### Calculated formation energy, density and volume per atom for crystals of four elements

VASP 6.6.1 was used to calculate formation energy, density and volume per atom at the PBE level for 10 crystals of four elements, and the table reports the values obtained. Mean atomic masses are obtained from the formulas, not from the calculations.

| crystal | structure | formation energy (eV/atom) | density (g/cm³) | volume per atom (Å³) | mean atomic mass (u) |
|---|---|---|---|---|---|
| TaMnAlCo | F-43m | -0.40 | 10.198 | 13.10 | 80.45 |
| Ba2YTi3O8 | P4/mmm | -3.03 | 5.730 | 13.15 | 45.37 |
| TaNbVSi6 | P2 | -0.49 | 6.447 | 14.12 | 54.81 |
| MnPtSiGe | P2_1 | -0.28 | 10.157 | 14.34 | 87.68 |
| MgZnCd2O4 | Amm2 | -1.50 | 5.166 | 15.21 | 47.31 |
| TaNb2MoP4 | P-6m2 | -0.91 | 7.806 | 15.60 | 73.33 |
| Na2SnPbO4 | P-6m2 | -1.34 | 5.435 | 16.65 | 54.49 |
| CsNaCd8P6 | Pmmm | -0.12 | 4.978 | 25.87 | 77.56 |
| Sc3GaTe5Se | Pm | -1.01 | 5.017 | 30.50 | 92.16 |
| CsNaHI | P4mm | -0.80 | 3.089 | 38.14 | 70.95 |

On the whole, density decreases as volume per atom increases. Entries with a larger volume per atom mostly show a lower density. The tendency does not hold for MnPtSiGe compared with Ba2YTi3O8. Although the volume per atom of MnPtSiGe is larger (14.34 Å³ against 13.15 Å³), its density, 10.157 g/cm³, is higher than the 5.730 g/cm³ of Ba2YTi3O8. Although the atoms of MnPtSiGe occupy more volume than those of Ba2YTi3O8, MnPtSiGe has the higher density. Its atoms are heavier on average, at 87.68 u compared with 45.37 u, and this outweighs the larger volume per atom.